Here you find 12 crystals that contain silver, each with its mean nearest-neighbour distance and formation energy. These numbers come from PET-MAD-S 1.6 calculations run in UPET.

```
crystal        structure  mean nearest-neighbour distance (Å)  formation energy (eV/atom)
KAgI2              P-3m1                                 3.20                       -1.08
NaAgBrF              R3m                                 2.55                       -1.57
ZnAg2GeTe2Se2         P1                                 2.53                       -0.31
Cs2RbAgF6          Fm-3m                                 2.39                       -2.31
NaSc2AgTe4        P4/mmm                                 2.94                       -1.02
Cs3Ag2Cl5         P4/mmm                                 3.26                       -1.46
MgAg4Sb2            R-3m                                 2.88                       -0.04
CuAgPdBi           F-43m                                 2.86                        0.12
InAgSe2              R3m                                 2.58                       -0.44
Ag2GeS3           Cmc2_1                                 2.31                       -0.32
BaAgRhAs2          I-4m2                                 2.73                       -0.61
AgAu4               R-3m                                 2.91                       -0.02
```

In this table, the formation energy and the mean nearest-neighbour distance show no clear relation.